A table of distance to the site's neighbours and change in volume per atom for point defects in crystals that contain oxygen

We used MACE 0.3.16 with MACE-MPA-0 to calculate the distance to the site's neighbours and change in volume per atom of 13 point defects in crystals that contain oxygen, and the table summarizes what came out.

| crystal | crystal structure | defect | mean distance to neighbours (Å) | change in volume (%) |
|---|---|---|---|---|
| Ta2O5 | C2/c | 12.5% Ir | 1.99 | -0.555 |
| KPH2O4 | Fdd2 | As-doped, cell of 32 atoms | 1.73 | 2.885 |
| SrCuO2 | P4/mmm | 25% Sb | 2.08 | 5.601 |
| Co2SiO4 | spinel | Ga-doped, cell of 28 atoms | 1.89 | 1.300 |
| K3Ta3B2O12 | P-62m | Si-doped, cell of 40 atoms | 1.57 | 1.943 |
| LiCoO2 | P4/mmm | 25% F | 2.19 | 7.364 |
| BiSeO | I4/mmm | As-doped, cell of 30 atoms | 2.35 | -0.432 |
| BaRu2O6 | P-31m | 5.56% Cl | 2.47 | 2.366 |
| AlGa2InO6 | R3 | Si-doped, cell of 40 atoms | 1.86 | -1.005 |
| ScAlIn2O6 | R3 | 12.5% Zn | 2.24 | -0.477 |
| Ir3RuO8 | C2/m | 12.5% N | 1.96 | -0.061 |
| MgZn2CdO4 | P3m1 | Cu-doped, cell of 32 atoms | 2.04 | -0.229 |
| TiVO4 | P-42_1m | Nb-doped, cell of 24 atoms | 2.01 | 3.420 |

BaRu2O6 with 5.56% Cl stands out with the largest distance to the site's neighbours, 2.47 Å, whereas the smallest value, 1.57 Å, is found for Si-doped K3Ta3B2O12. Within this table, the distance to the site's neighbours and the change in volume per atom show no clear relation to each other. A similar distance to the site's neighbours, 1.99 Å for Ta2O5 with 12.5% Ir and 2.01 Å for Nb-doped TiVO4, does not mean a similar change in volume per atom here: the values are -0.555 % and 3.420 %.